Defect formation energy and density of states near the Fermi level for a set of nickel vacancies

We calculated the defect formation energy and density of states near the Fermi level of 12 nickel vacancies with PBEsol, using Quantum ESPRESSO. The results are collected in the table.

| crystal | crystal structure | defect | defect formation energy (eV) | DOS within 0.4 eV of the Fermi level (states/eV per atom) |
|---|---|---|---|---|
| Ti2NiMo | Heusler | Ni vacancy, cell of 31 atoms | 2.99 | 0.7 |
| V13Ni3 | P4/mmm | Ni vacancy (site 1 of 3), cell of 31 atoms | 2.62 | 1.2 |
| Ni3RuSi8 | Pm-3m | Ni vacancy, cell of 23 atoms | 2.41 | 0.3 |
| Al4CoNiRu2 | R-3m | Ni vacancy, cell of 31 atoms | 2.16 | 0.3 |
| NiRu | R-3m | Ni vacancy, cell of 31 atoms | 2.04 | 1.4 |
| Co2NiS4 | spinel | Ni vacancy, cell of 27 atoms | 1.80 | 0.6 |
| CoNi3 | Cmmm | Ni vacancy (next to 2 Co and 10 Ni), cell of 31 atoms | 1.73 | 1.3 |
| ZrHfAl2Ni2 | P-62m | Ni vacancy (site 3 of 3), cell of 35 atoms | 1.73 | 0.5 |
| Al2NiRu | P4/mmm | Ni vacancy, −3% biaxial strain in the (001) plane, cell of 31 atoms | 1.29 | 0.4 |
| Ni2B | I4/mcm | Ni vacancy, cell of 23 atoms | 1.24 | 0.6 |
| Ni3Si | P4/mmm | Ni vacancy (site 2 of 2), +2% biaxial strain in the (001) plane, cell of 31 atoms | 1.08 | 0.6 |
| La2InNi2 | P4/mbm | Ni vacancy, cell of 29 atoms | 0.41 | 0.7 |

The 3 crystals that contain aluminium have a mean density of states near the Fermi level of 0.4 states/eV per atom. For the others, the mean is 0.8 states/eV per atom. In this table, the defect formation energy and the density of states near the Fermi level show no clear relation.

All defects considered here are neutral. Their energies refer to atoms exchanged with the pure elements.